Listed are 11 point defects in crystals that contain tin with their change in volume per atom and distance to the site's neighbours, all computed at the HSE06 level in the unnamed plane-wave code.

```
crystal     crystal structure                      defect  change in volume (%)  mean distance to neighbours (Å)
Cu2ZnSnS4                 I-4  Se-doped, cell of 40 atoms                 -0.16                           2.4387
CoSn2                  I4/mcm                    6.25% Sb                  0.05                           3.1184
ZrHfSn                  P-62m  Na-doped, cell of 27 atoms                  0.18                           2.8125
CdSnP2                  I-42d  Ga-doped, cell of 40 atoms                 -1.20                           2.3852
SnO2                 P4_2/mnm  Ti-doped, cell of 24 atoms                 -1.76                           1.9783
Sn5Se7                   C2/m                      10% Bi                  0.29                           2.7879
ZnHgSn2Sb4                I-4  Fe-doped, cell of 32 atoms                 -1.65                           2.6756
PtSn2                fluorite  Pb-doped, cell of 24 atoms                  0.78                           2.8919
CuSn2Sb3                   Cc  Pb-doped, cell of 36 atoms                  0.45                           2.9161
SiSn6O8                 F-43m                    16.7% Ge                 -2.15                           1.8673
In3Au4Sn3                P3m1  Ag-doped, cell of 30 atoms                  0.20                           2.8759
```

As a rule, the distance to the site's neighbours is larger where the change in volume per atom is larger. Sn5Se7 with 10% Bi is an exception: its change in volume per atom is larger than that of CoSn2 with 6.25% Sb (0.29 % against 0.05 %), yet its distance to the site's neighbours is smaller (2.7879 Å against 3.1184 Å).